The table lists the minimum optical phonon frequency, elastic constant C13 and bulk modulus of 9 crystals of space group R-3m. I calculated all values with PET-OMAD-S in UPET 0.3.1.

| crystal | min. optical phonon at Γ (cm⁻¹) | C13 (GPa) | bulk modulus (GPa) |
|---|---|---|---|
| Nb4VC5 | 103.87 | 198 | 274.5 |
| CdIr4 | 64.15 | 147 | 272.1 |
| YScAl2P4 | 42.88 | 66 | 97.9 |
| MgZrH6 | 109.52 | 44 | 95.1 |
| Al3Cu | 103.10 | 79 | 84.8 |
| Zn6As3P | −68.73 | 53 | 71.7 |
| Sn4TeS3 | 27.74 | 47 | 53.1 |
| YTlSe2 | 43.55 | 29 | 42.4 |
| Ca4Au2PbBi | 31.64 | 28 | 40.9 |

- Where the bulk modulus is higher, the elastic constant C13 is mostly higher too.
- MgZrH6 does not follow this: its bulk modulus is higher than that of Zn6As3P (95.1 GPa against 71.7 GPa), yet its elastic constant C13 is lower (44 GPa against 53 GPa).
- The highest elastic constant C13 in the table belongs to Nb4VC5 (198 GPa), the lowest to Ca4Au2PbBi (28 GPa).

A note on the table: I print imaginary phonon frequencies with a minus sign. If any row contains one, the structure is not stable in this form.